Below are the maximum atomic spin moments of 14 crystals of space group P4/mmm. These were computed, not measured. We used PBEsol as run in FLEUR. Unlike the other columns, the mean atomic mass was not computed. It was derived from the formula.

```
crystal     mean atomic mass (u)  max. spin moment of an atom (μB)
MnAl                        41.0                              1.61
CoNi                        58.8                              1.72
Ti4CoNiRh2                  64.4                              0.93
Fe2Co3Ru                    64.9                              2.68
Mn2ZnAg                     70.8                              3.38
TaCo7                       74.2                              1.86
FeNi9Pt2                    81.2                              2.84
CoPd                        82.7                              1.90
NdMg                        84.3                              3.49
Co2RhW                     101.2                              0.16
AgRh                       105.4                              0.44
MnW                        119.4                              0.74
FeNiPt2                    126.2                              3.16
CoPt                       127.0                              1.86
```

We looked for a link between maximum atomic spin moment and mean atomic mass. The table showed none that was clear.